# Summary of formation energy, density and lattice parameter a in crystals of space group P4mm that contain chlorine

Using VASP with PBE+D3(BJ), we computed formation energy, density and lattice parameter a for 8 crystals of space group P4mm that contain chlorine. The values follow.

| crystal | formation energy (eV/atom) | density (g/cm³) | a (Å) |
|---|---|---|---|
| Ba2SnPbCl8 | −1.8947 | 4.293 | 5.42 |
| Ba2InAuCl8 | −1.6027 | 4.153 | 5.01 |
| Ba2GaAuCl8 | −1.5937 | 4.214 | 4.89 |
| Ba2AlAuCl8 | −1.6653 | 4.031 | 4.86 |
| PrBiTe2Cl2 | −1.2723 | 6.840 | 4.46 |
| LaBiSe2Cl2 | −1.4823 | 6.424 | 4.35 |
| PrBiS2Cl2 | −1.4582 | 5.953 | 4.22 |
| ScCuCl2F2 | −2.1779 | 3.630 | 3.54 |

No clear link between the formation energy and the lattice parameter a appears here. In the series Ba2AlAuCl8 4.86 Å, Ba2GaAuCl8 4.89 Å, Ba2InAuCl8 5.01 Å, the lattice parameter a increases with each step down the group.